# Density of states near the Fermi level and work function, films with (110) faces

Calculated density of states near the Fermi level and work function for 9 films with (110) faces. Method optB86b-vdW, program VASP. Before the runs, all structures had been relaxed with r2SCAN.

```
crystal,crystal structure,film,DOS within 0.2 eV of the Fermi level (states/eV per atom),work function (eV)
ScS(110),rock salt,9.1 Å,0.8,3.3
LiIn(110),CsCl type,4.7 Å,0.3,3.6
SrCu2Sb2(110),P4/nmm,4.5 Å,0.4,4.0
LiBi(110),P4/mmm,11.8 Å,0.4,4.1
LiGa2Ir(110),Heusler,8.5 Å,0.4,4.4
ZrAu2(110),I4/mmm,12.5 Å,0.5,4.6
Ta2NbIr(110),Heusler,9.0 Å,0.8,4.8
VRh8(110),I4/mmm,11.3 Å,1.3,5.1
NiPtRu2(110),Pmmm,6.5 Å,1.5,5.4
```

NiPtRu2(110) has the highest density of states near the Fermi level in the table, 1.5 states/eV per atom. LiIn(110) has the lowest, 0.3 states/eV per atom. Crystals with a larger work function mostly have a higher density of states near the Fermi level as well.

LiGa2Ir(110) and ScS(110) go against the trend. Work function: 4.4 eV and 3.3 eV. Density of states near the Fermi level: 0.4 states/eV per atom and 0.8 states/eV per atom, so the density of states near the Fermi level of LiGa2Ir(110) is lower. 3 crystals contain lithium. Their mean density of states near the Fermi level is 0.4 states/eV per atom, against 0.9 states/eV per atom for the rest.